**A comparison of volume per atom and density across crystals that contain oxygen**

The volume per atom and density shown below were computed for 13 crystals that contain oxygen using r2SCAN+rVV10 in the unnamed plane-wave code. The mean atomic mass listed in the table follows from the formula alone and was not computed.

| crystal | structure | volume per atom (Å³) | mean atomic mass (u) | density (g/cm³) |
|---|---|---|---|---|
| LaTlO2 | P4/nmm | 19.3 | 94 | 8.1 |
| TaO2 | CdI2 type | 12.4 | 71 | 9.5 |
| HfO2 | P6_3mc | 12.8 | 70 | 9.1 |
| SrO | P6_3/mmc | 20.1 | 52 | 4.3 |
| SrO | NiAs type | 16.7 | 52 | 5.1 |
| Rh2O3 | tetradymite | 10.7 | 51 | 7.9 |
| Cu2O | Pn-3m | 12.6 | 48 | 6.3 |
| BaTiO3 | P4mm | 12.8 | 47 | 6.1 |
| NiO | rock salt | 9.1 | 37 | 6.8 |
| V2O5 | P2_1/m | 11.1 | 26 | 3.9 |
| Al2O3 | C2/c | 11.4 | 20 | 3.0 |
| MgO | rock salt | 9.2 | 20 | 3.6 |
| MgO2 | Pa-3 | 9.3 | 19 | 3.3 |

In terms of volume per atom, the table spans from NiO, at 9.1 Å³, up to SrO (P6_3/mmc), at 20.1 Å³. Crystals with a higher mean atomic mass tend to have a larger volume per atom as well. Not every pair follows this pattern. Although TaO2 has a higher mean atomic mass than SrO (P6_3/mmc), 71 u versus 52 u, its volume per atom of 12.4 Å³ is smaller than that of SrO (P6_3/mmc), which is 20.1 Å³.